This table records the density of states near the Fermi level and mean nearest-neighbour distance obtained for 13 crystals that contain cobalt. All values were calculated with r2SCAN+rVV10 in the unnamed code.

```
crystal             DOS within 0.2 eV of the Fermi level (states/eV per atom)  mean nearest-neighbour distance (Å)
TiCoMo (Ima2)                                                             1.0                               2.4802
Co4W (I4/m)                                                               0.7                               2.4369
ThCo2H2 (P6/mmm)                                                          0.7                               1.9342
V3Co (Pm-3n)                                                              0.6                               2.3696
TiCo (P4/nmm)                                                             0.6                               2.5362
GaCo (CsCl type)                                                          0.6                               2.4555
TiCo (CsCl type)                                                          0.6                               2.5798
CoSi2 (fluorite)                                                          0.3                               2.2979
CoAuSi2 (Pmn2_1)                                                          0.3                               2.3298
ThCoPb (P-62m)                                                            0.3                               2.8676
Ti2CoNi2Si4 (P3m1)                                                        0.3                               2.3468
AlFeCo2 (Heusler)                                                         0.3                               2.4439
CoNi2Si6 (Immm)                                                           0.1                               2.2975
```

Of all entries, the mean nearest-neighbour distance of ThCoPb was largest (2.8676 Å), and that of ThCo2H2 was smallest (1.9342 Å). In these results, mean nearest-neighbour distance and density of states near the Fermi level did not appear to be related in any clear way. Although TiCoMo and AlFeCo2 were nearly matched in mean nearest-neighbour distance (2.4802 Å against 2.4439 Å), the density of states near the Fermi level came out at 1.0 states/eV per atom for TiCoMo and 0.3 states/eV per atom for AlFeCo2.